## Results for point defects in crystals that contain bismuth: change in volume per atom and distance to the site's neighbours

Calculated values of change in volume per atom and distance to the site's neighbours follow for 7 point defects in crystals that contain bismuth. Method: PET-OMat-S. Program: UPET 0.3.1.

| crystal | crystal structure | defect | change in volume (%) | mean distance to neighbours (Å) |
|---|---|---|---|---|
| NaTi2BiO6 | R3 | 25% Nb | 1.98 | 2.0367 |
| Li2NbBiO6 | R3 | Hf-doped, cell of 40 atoms | 1.01 | 2.1048 |
| CuBiTeO | P4/nmm | Ni-doped, cell of 32 atoms | −0.42 | 2.7201 |
| ScFeBi2O6 | R3 | Sn-doped, cell of 30 atoms | −0.46 | 2.1485 |
| AlCdBiTe | R3m | Se-doped, cell of 28 atoms | −1.34 | 2.6833 |
| InCo3BiS2 | R-3m | Ge-doped, cell of 28 atoms | −2.54 | 2.6759 |
| LuBi | rock salt | 25% Hf | −4.08 | 3.0791 |

In most cases, a larger distance to the site's neighbours goes with a smaller change in volume per atom. Ni-doped CuBiTeO and Ge-doped InCo3BiS2 do not fit. With 2.7201 Å against 2.6759 Å, Ni-doped CuBiTeO has the larger distance to the site's neighbours. Its change in volume per atom, −0.42 %, is nonetheless larger than that of Ge-doped InCo3BiS2, −2.54 %.